This table holds calculated density of states near the Fermi level and maximum atomic spin moment for 12 point defects in crystals that contain cobalt. The method was PBEsol, run in the unnamed plane-wave code.

```
crystal	crystal structure	defect	DOS within 0.4 eV of the Fermi level (states/eV per atom)	max. spin moment of an atom (μB)
Co3W	P6_3/mmc	Cu-doped, cell of 24 atoms	0.82	0.4
Co9Ge4B2	I-42m	O interstitial, cell of 31 atoms	0.90	0.4
CoSe	NiAs type	Cu-doped, cell of 36 atoms	0.88	0.5
Ti2Al3Co	Pmm2	Al vacancy (site 2 of 6), cell of 47 atoms	0.80	0.9
TaAlCo2	Heusler	Pb-doped, cell of 32 atoms	0.60	1.0
TaCo4Ir	F-43m	Ta vacancy, cell of 23 atoms	1.29	1.5
Co3NiB2	Cmmm	Fe-doped, cell of 36 atoms	0.95	1.9
FeCo3	P4/mmm	Co-on-Fe antisite, cell of 32 atoms	1.15	2.5
FeCoNi	I4mm	Co-on-Fe antisite, cell of 27 atoms	1.11	2.5
Fe2CoGe	F-43m	Al-doped, cell of 32 atoms	0.64	2.7
FeCoNiPt	Pmmm	Ag-doped, cell of 32 atoms	0.81	2.9
MnCo2Si	Heusler	Ga-doped, cell of 32 atoms	0.39	2.9
```

Sorting by maximum atomic spin moment does not sort by density of states near the Fermi level. In this set they seem unrelated. The highest density of states near the Fermi level belongs to the Ta vacancy in TaCo4Ir, with 1.29 states/eV per atom. The lowest density of states near the Fermi level belongs to Ga-doped MnCo2Si, with 0.39 states/eV per atom.